Effective electron mass and mean nearest-neighbour distance for crystals that contain hafnium

SIESTA 5.4.2 calculations with RPBE gave the effective electron mass and mean nearest-neighbour distance of the 12 crystals that contain hafnium tabulated below.

```
crystal                    electron mass (mₑ)  mean nearest-neighbour distance (Å)
HfSi2GeO8 (Immm)                        0.318                               1.8584
ZrHfPb2O6 (P4mm)                        0.336                               2.1639
HfSi2SnO8 (Immm)                        0.302                               1.8729
KHf2BiO6 (Pmm2)                         1.299                               2.1779
HfPbO3 (cubic perovskite)               0.284                               2.2672
SrMgHfTiO6 (Pmmm)                       0.451                               2.1530
BaSrHf2O6 (P4/mmm)                      0.490                               2.2754
HfWO5 (Pmn2_1)                          0.820                               1.9091
LiYZrHfO6 (I-4)                         1.260                               2.1683
Ba2Hf2S3O3 (Fmmm)                       0.322                               2.4568
BaSrHfTiO6 (F-43m)                      0.684                               2.1953
HfSi2SnO8 (Pmmm)                        0.276                               1.9203
```

- The effective electron mass ranges from 0.276 mₑ for HfSi2SnO8 (Pmmm) to 1.299 mₑ for KHf2BiO6.
- No clear link between mean nearest-neighbour distance and effective electron mass appears here.
- SrMgHfTiO6 and LiYZrHfO6 are close in mean nearest-neighbour distance, at 2.1530 Å and 2.1683 Å, yet far apart in effective electron mass, at 0.451 mₑ and 1.260 mₑ.
- The 3 crystals that contain silicon have a mean effective electron mass of 0.299 mₑ, the others one of 0.661 mₑ.